## Films that contain cobalt: work function, surface energy and net spin moment per atom

Calculated values (LDA, GPAW) of the work function, surface energy and net spin moment per atom for 11 films that contain cobalt follow.

| crystal | crystal structure | film | work function (eV) | surface energy (J/m²) | net moment per atom (μB) |
|---|---|---|---|---|---|
| Co4Cu(001) | Immm | 6.1 Å | 4.871 | 3.156 | 1.324 |
| MnCoSi(010) | Pnma | 5.3 Å | 4.997 | 2.970 | 1.155 |
| CoRh(100) | Pmmn | 7.8 Å | 4.852 | 3.044 | 0.987 |
| Co2Pd(11-20) | CdI2 type | 3.8 Å | 4.954 | 2.552 | 1.333 |
| CoAg(11-20) | WC type | 7.9 Å | 4.596 | 1.389 | 0.795 |
| Co3Cu2(001) | Immm | 18.2 Å | 4.630 | 3.325 | 0.926 |
| FeCoRuSi(110) | F-43m | 4.0 Å | 5.058 | 2.465 | 1.011 |
| MnCo2Si(110) | Heusler | 5.8 Å | 5.082 | 2.536 | 0.975 |
| CoPd(10-10) | P-3m1 | 9.1 Å | 5.354 | 2.070 | 1.025 |
| In2CoNi(110) | P4/mmm | 8.6 Å | 4.840 | 1.312 | 0.072 |
| CoIrRu(11-20) | P3m1 | 5.3 Å | 5.039 | 3.312 | 0.397 |

Surface energy ranges from 1.312 J/m² for In2CoNi(110) to 3.325 J/m² for Co3Cu2(001). Here net spin moment per atom and surface energy vary without a clear connection.